This table covers 7 crystals of four elements. Their minimum direct gap and effective hole mass were calculated in VASP at the LDA level. Geometries were relaxed with PBE before the runs reported here. These results say nothing about whether each crystal can be made, and some are known only on paper.

\begin{tabular}{lrrr}
\hline
crystal & structure & minimum direct gap (eV) & hole mass (mₑ) \\
\hline
Zn2Cd3HgS6 & P3m1 & 0.50 & 0.3 \\
Sc2Ga3InN6 & P3m1 & 0.79 & 0.6 \\
Al3GaIn2N6 & P3m1 & 1.01 & 0.5 \\
TaSi2BiO8 & I-4m2 & 1.63 & 0.6 \\
ZrHfSn2O8 & Cmm2 & 2.36 & 1.7 \\
HfSiN2O & Cm & 2.92 & 1.4 \\
LaYSc2O6 & R32 & 3.81 & 0.8 \\
\hline
\end{tabular}

Of all entries, LaYSc2O6 has the largest minimum direct gap, at 3.81 eV, and Zn2Cd3HgS6 the smallest, at 0.50 eV. Broadly, a larger minimum direct gap goes with a larger effective hole mass in this set. Despite a minimum direct gap of 3.81 eV, larger than the 2.36 eV of ZrHfSn2O8, LaYSc2O6 has an effective hole mass of 0.8 mₑ, which is smaller than the 1.7 mₑ of ZrHfSn2O8. Mean minimum direct gap: 2.68 eV for the 4 crystals that contain oxygen, 0.77 eV for the others.